Band gap and electron affinity of films with (100) faces that contain oxygen

So we have 10 films with (100) faces that contain oxygen. For each, the table shows the band gap and electron affinity, calculated with PBE0@PBE. The code was GPAW. We didn't relax the structures in this step. They'd been relaxed with PBE before.

<table>
<tr><th>crystal</th><th>crystal structure</th><th>film</th><th>band gap (eV)</th><th>electron affinity (eV)</th></tr>
<tr><td>NaAuO2(100)</td><td>C2/m</td><td>8.9 Å</td><td>3.4</td><td>3.83</td></tr>
<tr><td>AlGaWO6(100)</td><td>P-42_1m</td><td>9.2 Å</td><td>4.0</td><td>5.22</td></tr>
<tr><td>NbSi2BiO8(100)</td><td>I-4m2</td><td>10.3 Å</td><td>4.1</td><td>3.71</td></tr>
<tr><td>SiGeO4(100)</td><td>Cmmm</td><td>9.2 Å</td><td>4.9</td><td>4.76</td></tr>
<tr><td>AlGaO3(100)</td><td>C2/m</td><td>11.8 Å</td><td>5.5</td><td>3.09</td></tr>
<tr><td>AlNO4(100)</td><td>I-4</td><td>9.2 Å</td><td>5.6</td><td>3.60</td></tr>
<tr><td>ZrO2(100)</td><td>Pca2_1</td><td>10.6 Å</td><td>6.4</td><td>2.31</td></tr>
<tr><td>YClO(100)</td><td>P4/nmm</td><td>9.8 Å</td><td>6.5</td><td>1.03</td></tr>
<tr><td>BeO(100)</td><td>P4_2/mnm</td><td>9.3 Å</td><td>8.0</td><td>0.61</td></tr>
<tr><td>SiO2(100)</td><td>P2_1</td><td>4.4 Å</td><td>8.0</td><td>2.14</td></tr>
</table>

Now compare the electron affinity with the band gap. A larger electron affinity mostly comes with a smaller band gap. Here's an exception. The electron affinity of AlGaWO6(100), 5.22 eV, is larger than the 3.83 eV of NaAuO2(100). Even so, the band gap of AlGaWO6(100) is larger: 4.0 eV, where NaAuO2(100) has 3.4 eV. For the electron affinity, the two ends are AlGaWO6(100) at 5.22 eV and BeO(100) at 0.61 eV. Mean electron affinity: 3.97 eV for the 3 crystals that contain aluminium, 2.63 eV for the others.